Calculated elastic constant C11 and formation energy for crystals that contain bromine

Below are elastic constant C11 and formation energy of 10 crystals that contain bromine. All values come from MACE-MPA-0 calculations in MACE.

```
crystal,structure,C11 (GPa),formation energy (eV/atom)
Sc2BiBrO4,P4/mmm,151.6,-2.5522
Ta4AsBr,P4mm,142.7,-0.2379
Ba2NaBrO6,Fm-3m,119.5,-1.4941
Ca2SnPBr3,P4/mmm,69.1,-1.4129
SrPBr,I4mm,60.9,-0.8819
Cd2AsBr,R-3m,56.9,-0.3565
Ag3IBr2,P-3m1,50.8,-0.4033
Na3BrCl2,P-6m2,35.7,-1.7951
LiAgIBr,R3m,27.5,-0.9205
Cs2Rb2Br2O,I4/mmm,27.1,-1.5115
```

The highest formation energy is found for Ta4AsBr and the lowest formation energy for Sc2BiBrO4, at -0.2379 eV/atom and -2.5522 eV/atom. In this set, the formation energy does not follow the elastic constant C11 in any clear way. Averaged over the 3 crystals that contain oxygen, the formation energy is -1.8526 eV/atom. For the rest it is -0.8583 eV/atom.